Calculated values of the electron affinity and band gap follow for 19 films that contain oxygen. The method is r2SCAN, and the program is GPAW 26.7.0.

| crystal | crystal structure | film | electron affinity (eV) | band gap (eV) |
|---|---|---|---|---|
| MgTiO3(001) | C2/m | 19.1 Å | 3.460 | 3.3 |
| PbSO3(010) | P2_1/m | 8.1 Å | 3.318 | 2.8 |
| Cd2Sn3O8(110) | C2/m | 10.9 Å | 5.428 | 1.5 |
| SiO2(001) | C2/c | 13.7 Å | 4.273 | 2.8 |
| TaNO(001) | P2_1/c | 5.2 Å | 4.528 | 2.2 |
| TiO2(010) | Pbcn | 5.6 Å | 4.559 | 3.1 |
| Al2Si2O7(001) | C2/c | 4.4 Å | 1.926 | 4.5 |
| HfO2(001) | rutile | 8.0 Å | 1.660 | 3.8 |
| TiSiO4(010) | Cmmm | 9.4 Å | 6.627 | 1.0 |
| Ag2O(111) | Pn-3m | 10.9 Å | 4.508 | 0.6 |
| Ge2N2O(110) | Cmc2_1 | 4.9 Å | 4.409 | 2.4 |
| In2O3(0001) | R-3c | 12.1 Å | 4.596 | 1.8 |
| YVO4(001) | I4_1/a | 8.3 Å | 4.502 | 3.1 |
| Sr2TiSnO6(100) | P4/mbm | 11.3 Å | 3.564 | 3.0 |
| MgO(001) | rock salt | 12.6 Å | 1.114 | 4.3 |
| TaRhO4(110) | I4_1md | 4.7 Å | 6.199 | 1.3 |
| ZrSO(100) | P4/nmm | 3.6 Å | 4.305 | 2.4 |
| Nb2O5(110) | C2/m | 3.7 Å | 4.053 | 3.0 |
| PbSbAsO6(11-20) | P312 | 5.2 Å | 3.330 | 3.6 |

Crystals with a larger electron affinity mostly have a smaller band gap. Compare TiO2(010) with ZrSO(100): the electron affinity is 4.559 eV and 4.305 eV, so TiO2(010) has the larger electron affinity. The band gap of TiO2(010) (3.1 eV) is nevertheless larger than that of ZrSO(100) (2.4 eV). Compare Ag2O(111) and YVO4(001): electron affinity 4.508 eV and 4.502 eV, band gap 0.6 eV and 3.1 eV. The first pair is close, the second is not.